# Computed gap between filled and empty levels and maximum atomic spin moment for a set of point defects in crystals that contain yttrium

Listed in the table are the gap between filled and empty levels and maximum atomic spin moment of 9 point defects in crystals that contain yttrium, computed with PBE using the SIESTA 5.4.2 code. Before these calculations, the structures had been relaxed with another method, r2SCAN.

```
crystal    crystal structure                                                     defect  gap between filled and empty levels (eV)  max. spin moment of an atom (μB)
LaYO3                   P2/m                               La vacancy, cell of 29 atoms                                      0.43                              0.41
Y2Sc4O9                   R3                 Sc vacancy (5-fold site), cell of 59 atoms                                      0.42                              0.47
Ba2YInTe5             Cmc2_1                        Te-on-In antisite, cell of 36 atoms                                      0.33                              0.40
Y3C2I                  P-3m1                  Y vacancy (6-fold site), cell of 23 atoms                                      0.00                              0.33
Y3ScO6                    R3                                 Ca-doped, cell of 30 atoms                                      0.00                              0.19
YScSi2O7                  C2                          Li interstitial, cell of 34 atoms                                      0.00                              0.45
LaYH6O6                  P-6                          Li interstitial, cell of 29 atoms                                      0.24                              0.11
LuYCl6                   P-6  Cl vacancy (next to 8 Cl, 2 Lu and 1 Y), cell of 23 atoms                                      0.25                              0.35
Cs2YAgF6               Fm-3m                                 Cd-doped, cell of 40 atoms                                      0.00                              0.48
```

If you compare the gap between filled and empty levels with the maximum atomic spin moment crystal by crystal, no clear trend appears.